Each row is one of 10 crystals of space group P4mm. The columns give the shear modulus, elastic constant C33 and density. These are calculated values (SevenNet-0, SevenNet).

| crystal | shear modulus (GPa) | C33 (GPa) | density (g/cm³) |
|---|---|---|---|
| Li2Fe2AsP | 27.93 | 67 | 4.424 |
| TiNbCu2 | 27.54 | 169 | 7.564 |
| ZrHfCu6B | 33.13 | 195 | 9.074 |
| ZnAl3FeNi3 | 50.07 | 195 | 6.567 |
| ScTaMnCo | 28.92 | 223 | 9.803 |
| NiAgIr2 | 60.98 | 229 | 15.995 |
| AlGaCoRu | 59.19 | 251 | 8.301 |
| Mn3Fe3Ni2 | 90.82 | 341 | 8.624 |
| TiCr2MoC2 | 65.04 | 418 | 6.969 |
| TiTaCr2C2 | 80.37 | 440 | 9.013 |

Crystals with a higher shear modulus tend to have a higher elastic constant C33 as well. The trend is not strict. For ZnAl3FeNi3 the shear modulus is 50.07 GPa, for ScTaMnCo it is 28.92 GPa. So ZnAl3FeNi3 has the higher shear modulus. But the elastic constant C33 of ZnAl3FeNi3 (195 GPa) is lower than that of ScTaMnCo (223 GPa).

Split the table into two groups. The 3 crystals that contain titanium have a mean elastic constant C33 of 342 GPa. The rest have a mean of 214 GPa. TiTaCr2C2 has the highest elastic constant C33 in the table, with 440 GPa. Li2Fe2AsP has the lowest elastic constant C33, with 67 GPa. Keep in mind that some of these crystals exist only on paper. Calculations like these cannot tell whether all of them can be made.